The following table holds elastic constant C11 and Debye temperature of 8 crystals that contain strontium, as computed with PET-OMAD-S in UPET.

```json
[
  {"crystal": "Sr2BIN2", "structure": "R-3m", "C11 (GPa)": 76.9, "elastic Debye temperature (K)": 200},
  {"crystal": "Sr2RuH6", "structure": "Fm-3m", "C11 (GPa)": 96.6, "elastic Debye temperature (K)": 379},
  {"crystal": "SrAl2Ag2", "structure": "I4/mmm", "C11 (GPa)": 102.0, "elastic Debye temperature (K)": 241},
  {"crystal": "SrCuAgGe2", "structure": "I-4m2", "C11 (GPa)": 127.4, "elastic Debye temperature (K)": 290},
  {"crystal": "SrAl2P2", "structure": "P6_3/mmc", "C11 (GPa)": 128.0, "elastic Debye temperature (K)": 451},
  {"crystal": "SrPd2P2", "structure": "I4/mmm", "C11 (GPa)": 174.2, "elastic Debye temperature (K)": 356},
  {"crystal": "SrCuO2", "structure": "P4/mmm", "C11 (GPa)": 258.6, "elastic Debye temperature (K)": 471},
  {"crystal": "SrWO3", "structure": "cubic perovskite", "C11 (GPa)": 377.5, "elastic Debye temperature (K)": 385}
]
```

Among these crystals, SrCuO2 shows the highest Debye temperature (471 K), while Sr2BIN2 shows the lowest (200 K). The elastic constant C11 and the Debye temperature tend to rise together here: a higher elastic constant C11 usually comes with a higher Debye temperature. Not every pair follows the pattern. For SrCuAgGe2 and Sr2RuH6, the elastic constants C11 are 127.4 GPa and 96.6 GPa, so SrCuAgGe2 has the higher elastic constant C11, yet the Debye temperatures are 290 K and 379 K, and the Debye temperature of SrCuAgGe2 is the lower one. A close match in elastic constant C11 (127.4 GPa for SrCuAgGe2, 128.0 GPa for SrAl2P2) goes with a clear difference in Debye temperature (290 K against 451 K).